**Density and volume per atom across a set of crystals that contain antimony**

For this report, 11 crystals that contain antimony were studied. Their density and volume per atom, as calculated with PET-OMAD-S in UPET, are shown in the table.

| crystal | density (g/cm³) | volume per atom (Å³) |
|---|---|---|
| In8Sb7As (Fmm2) | 5.68 | 33.75 |
| SnBiSbTe4 (I-4m2) | 6.91 | 32.95 |
| Sb2Se3 (P6_1) | 5.30 | 30.11 |
| AlGa2InSbAs3 (Pmm2) | 5.14 | 25.36 |
| WSb2 (Pa-3) | 9.69 | 24.40 |
| Al4SbAs3 (R3m) | 3.87 | 24.36 |
| ScPb2SbS6 (Fm-3m) | 5.49 | 23.38 |
| CdRuSbP (R3m) | 6.78 | 22.42 |
| Sc4Ni3PdSb4 (P-43m) | 6.93 | 18.97 |
| KSbO3 (R-3) | 4.48 | 15.47 |
| Cu8SbAs3 (Amm2) | 8.29 | 14.26 |

No clear tendency links the density to the volume per atom in these results. The relation used here is that density is mean atomic mass over volume per atom. When these are expressed in u and Å³, the ratio times 1.6605 gives the density in g/cm³. Although the density of SnBiSbTe4 (6.91 g/cm³) is almost equal to that of Sc4Ni3PdSb4 (6.93 g/cm³), the volume per atom differs clearly: 32.95 Å³ against 18.97 Å³.